## Calculated elastic constant C44, formation energy and lattice parameter a of crystals of space group P3m1 that contain carbon

The following table gives calculated values for 16 crystals of space group P3m1 that contain carbon. The elastic constant C44, formation energy and lattice parameter a were computed with PET-OMAD-S, and all runs were performed with UPET 0.3.1.

```
crystal	C44 (GPa)	formation energy (eV/atom)	a (Å)
MoGeC2	16	0.53	3.192
GeSn4C	17	0.49	4.081
Si5C	52	0.24	3.561
TaNb3Si2C6	42	0.04	3.270
MoSi4C5	83	-0.04	3.077
TaSi7C8	76	-0.17	3.107
NbWC	73	-0.33	3.067
TiMoC	44	-0.56	2.994
Nb3VSiC3	177	-0.61	3.095
TaV2RuCN3	186	-0.64	2.820
Zr2Ta2CN	58	-0.92	3.162
Ti8V2C3N3	39	-1.06	2.960
HfV2CN2	188	-1.14	3.041
HfTa2CN2	186	-1.20	3.137
Hf2TaC2N	196	-1.21	3.196
Zr2VCN2	182	-1.39	3.154
```

- On the whole, elastic constant C44 and formation energy move in opposite directions across the table, although individual crystals depart from this.
- This does not hold for MoSi4C5 and Ti8V2C3N3. The elastic constant C44 is 83 GPa for MoSi4C5 and 39 GPa for Ti8V2C3N3, while the formation energy is -0.04 eV/atom and -1.06 eV/atom, so the formation energy of MoSi4C5 is higher.
- For the 3 entries that contain hafnium, the mean elastic constant C44 amounts to 190 GPa, as against 80 GPa for the remainder.